Calculations with PBE in VASP provided the volume per atom and density of the 12 crystals of two elements in the table. The mean atomic mass in the table is determined by the composition alone and is not an output of the calculations.

```
crystal          mean atomic mass (u)  volume per atom (Å³)  density (g/cm³)
CsLa4 (Im-3m)                   137.7                  43.0             5.31
CdTe3 (I4/mmm)                  123.8                  30.8             6.68
CdI2 (fluorite)                 122.1                  37.3             5.43
SiSn5 (F-43m)                   103.6                  27.9             6.17
Sr3Mo (Pm-3n)                    89.7                  36.3             4.10
SiGe3 (I4/mmm)                   61.5                  18.5             5.52
K2As3 (P-3m1)                    60.6                  31.4             3.21
Al6W (P6/mmm)                    49.4                  34.2             2.40
Be3Se4 (F-43m)                   49.0                  24.9             3.26
NaCu (P4/mmm)                    43.3                  18.3             3.93
Si2F3 (C2/m)                     22.6                  13.3             2.83
KC2 (I4/mmm)                     21.0                  23.7             1.47
```

Crystals with a larger volume per atom tend to have a higher mean atomic mass, although not without exception. One deviation concerns Sr3Mo and CdTe3: with 36.3 Å³ against 30.8 Å³, Sr3Mo has the larger volume per atom, yet its mean atomic mass, 89.7 u, is lower than the 123.8 u of CdTe3.

Of the crystals in the table, CsLa4 has the largest volume per atom (43.0 Å³) and Si2F3 the smallest volume per atom (13.3 Å³). The volume per atom is almost equal for CdTe3 and K2As3, at 30.8 Å³ and 31.4 Å³. The mean atomic mass, in contrast, is 123.8 u for CdTe3 and 60.6 u for K2As3.